## Table of minimum direct gaps for crystals of space group P-43m

We calculated the minimum direct gaps of 12 crystals of space group P-43m with G0W0@PBE, using VASP, and collected the results in this table. The structures used here come from an earlier relaxation with PBE. Unlike the other columns, the mean atomic mass is simply worked out from each formula.

| crystal | minimum direct gap (eV) | mean atomic mass (u) |
|---|---|---|
| ScAl3N4 | 4.75 | 22.74 |
| Mg4ZrN4 | 3.69 | 27.16 |
| Mg4TiN4 | 3.65 | 22.35 |
| Mg4HfN4 | 3.58 | 36.86 |
| GeC7 | 3.54 | 19.59 |
| Si3C5 | 2.22 | 18.04 |
| Al4As3P | 1.91 | 45.46 |
| Al3BP4 | 1.91 | 26.96 |
| SrLi3GaTe4 | 1.83 | 76.51 |
| Al3BAs4 | 1.69 | 48.93 |
| Al3InSb4 | 1.36 | 85.35 |
| Ga3AlAs4 | 1.20 | 66.98 |

In most cases, the crystals with a larger minimum direct gap show a lower mean atomic mass. Compare Mg4ZrN4 with Si3C5. Although the minimum direct gap of Mg4ZrN4 is larger (3.69 eV against 2.22 eV), its mean atomic mass is higher, at 27.16 u against 18.04 u. Here the minimum direct gap doesn't follow a steady trend as one element moves down its group: Mg4TiN4 3.65 eV, Mg4ZrN4 3.69 eV, Mg4HfN4 3.58 eV.